Below are 9 crystals of space group Fm-3m. Their maximum atomic spin moment and lattice parameter a were calculated with LAK. The program was VASP. The mean atomic mass comes from the formula alone. No calculation was needed for it.

```
crystal    mean atomic mass (u)  max. spin moment of an atom (μB)  a (Å)
NaNdZr2O6                 44.57                               3.0   8.29
Sr2FeSnO6                 44.58                               3.6   7.97
SrCaRu2O6                 42.58                               1.4   7.93
La2AlRuO6                 50.19                               0.7   7.82
Sr2LuFeO6                 50.20                               2.8   8.04
Ba2WMoO6                  65.04                               2.1   8.25
K2CrF6                    27.13                               2.1   8.02
Sr2HfFeO6                 50.56                               1.8   7.91
Sr2YFeO6                  41.60                               2.8   8.11
```

The maximum atomic spin moment and the lattice parameter a tend to rise together. There may be exceptions. Compare Sr2FeSnO6 with Ba2WMoO6. Sr2FeSnO6 has a maximum atomic spin moment of 3.6 μB, Ba2WMoO6 one of 2.1 μB. Still, Sr2FeSnO6 has a smaller lattice parameter a, with 7.97 Å against 8.25 Å. The largest maximum atomic spin moment in the table belongs to Sr2FeSnO6, at 3.6 μB. The smallest belongs to La2AlRuO6, at 0.7 μB. 4 crystals in the table contain iron. Their mean maximum atomic spin moment is 2.8 μB. The mean for the others is 1.9 μB.